The table holds 9 crystals with the rock-salt structure. It lists their densities of states near the Fermi level. FLEUR was used to compute these with LDA (VWN). The structures used here come from a relaxation with PBEsol. The mean atomic mass does not come from the calculations. The formula fixes it.

```
crystal,mean atomic mass (u),DOS within 0.2 eV of the Fermi level (states/eV per atom)
ScN,29.5,0.0
YSb,105.3,0.1
ScBi,127.0,0.2
TaN,97.5,0.4
MnO,35.5,0.6
LaSe,108.9,0.6
AgF,63.4,0.6
AuF,108.0,0.8
CuF,41.3,1.1
```

CuF has the highest density of states near the Fermi level in the table, at 1.1 states/eV per atom. ScN has the lowest, at 0.0 states/eV per atom. No clear link between the density of states near the Fermi level and the mean atomic mass appears in this table. In the series CuF 1.1 states/eV per atom, AgF 0.6 states/eV per atom, AuF 0.8 states/eV per atom, one element moves down its group. The density of states near the Fermi level neither rises nor falls all the way. The mean density of states near the Fermi level is 0.8 states/eV per atom for the 3 crystals that contain fluorine. It is 0.3 states/eV per atom for the others.